# Crystals of space group Fm-3m: calculated density and volume per atom

For 9 crystals of space group Fm-3m, the table gives the density and volume per atom as we calculate them with PBE, using VASP. We take the mean atomic mass from the formula, not from the calculations.

| crystal | density (g/cm³) | volume per atom (Å³) | mean atomic mass (u) |
|---|---|---|---|
| YF7 | 4.3 | 10.7 | 28 |
| As | 5.5 | 22.8 | 75 |
| Sb7S | 7.0 | 26.3 | 111 |
| AlCu6 | 7.2 | 13.5 | 58 |
| NbRu3 | 10.9 | 15.1 | 99 |
| MnGa3 | 7.3 | 15.0 | 66 |
| Cs2AgBiBr6 | 4.7 | 37.8 | 106 |
| Zn2PtF6 | 5.5 | 14.7 | 49 |
| TaAg2Br6 | 5.3 | 30.5 | 97 |

Of all entries, Cs2AgBiBr6 shows the largest volume per atom (37.8 Å³) and YF7 the smallest volume per atom (10.7 Å³). In most cases, a higher mean atomic mass goes with a larger volume per atom. Sb7S and Cs2AgBiBr6 go against this tendency: Sb7S has the higher mean atomic mass (111 u against 106 u), yet its volume per atom is smaller, 26.3 Å³ against 37.8 Å³.